# Results for formation energy, density and mean nearest-neighbour distance of crystals that contain tantalum

For 14 crystals that contain tantalum, the formation energy, density and mean nearest-neighbour distance were calculated with r2SCAN using VASP 6.6.1, and the values are given below. Unlike the other columns, the mean atomic mass follows directly from the formula.

| crystal | formation energy (eV/atom) | density (g/cm³) | mean nearest-neighbour distance (Å) | mean atomic mass (u) |
|---|---|---|---|---|
| LiTaO3 (Cmcm) | -2.7695 | 5.6 | 1.90 | 47.18 |
| TaSbO5 (Pmc2_1) | -2.2633 | 6.6 | 1.92 | 54.67 |
| Ba2TaAsO6 (P4/mmm) | -2.7101 | 7.4 | 2.18 | 62.65 |
| TaNb3N5 (Cm) | -1.2938 | 8.7 | 2.11 | 58.86 |
| TaNb5CN5 (P3m1) | -1.0661 | 9.3 | 2.18 | 60.63 |
| LiTaO2 (P6_3/mmc) | -2.6231 | 9.6 | 2.11 | 54.97 |
| HfTa3O8 (Pmmm) | -3.0490 | 9.8 | 2.03 | 70.78 |
| TaNb3N4 (C2/c) | -1.3366 | 10.0 | 2.20 | 64.46 |
| Ta2Nb3VN6 (P3m1) | -1.3404 | 10.2 | 2.20 | 64.63 |
| TaNb2N3 (R32) | -1.3737 | 10.4 | 2.23 | 68.13 |
| Ta2Nb4CN2 (C2) | -0.9351 | 10.5 | 2.16 | 85.95 |
| Ta8CN7 (Pm) | -0.8759 | 12.4 | 2.05 | 97.35 |
| Ta5VN6 (P-6) | -1.3268 | 13.0 | 2.07 | 86.64 |
| Ta2Ni (antifluorite) | 0.3634 | 13.5 | 2.56 | 140.20 |

Crystals with a higher mean atomic mass tend to have a higher density as well. This tendency is not followed by Ba2TaAsO6 and LiTaO2. Although Ba2TaAsO6 has the higher mean atomic mass (62.65 u, compared with 54.97 u for LiTaO2), its density of 7.4 g/cm³ is lower than the 9.6 g/cm³ of LiTaO2.

Heavier atoms are found in Ba2TaAsO6 than in LiTaO2, yet Ba2TaAsO6 is the less dense. Density equals the mean atomic mass divided by the volume per atom, and the volume per atom of Ba2TaAsO6, 14.124 Å³, is sufficiently larger than that of LiTaO2, 9.497 Å³, to explain this. A deviation of the same kind is observed for HfTa3O8 relative to Ta2Nb3VN6. The mean atomic mass of HfTa3O8 is higher, at 70.78 u against 64.63 u, but a lower density is obtained for it (9.8 g/cm³ against 10.2 g/cm³). Although the atoms of HfTa3O8 are heavier on average, its density is lower than that of Ta2Nb3VN6. The reason is that more room is taken up per atom in HfTa3O8, 11.976 Å³ compared with 10.500 Å³, and density is given by the mean atomic mass over the volume per atom. A mean density of 7.8 g/cm³ is found for the 5 crystals that contain oxygen, compared with 10.9 g/cm³ for the rest.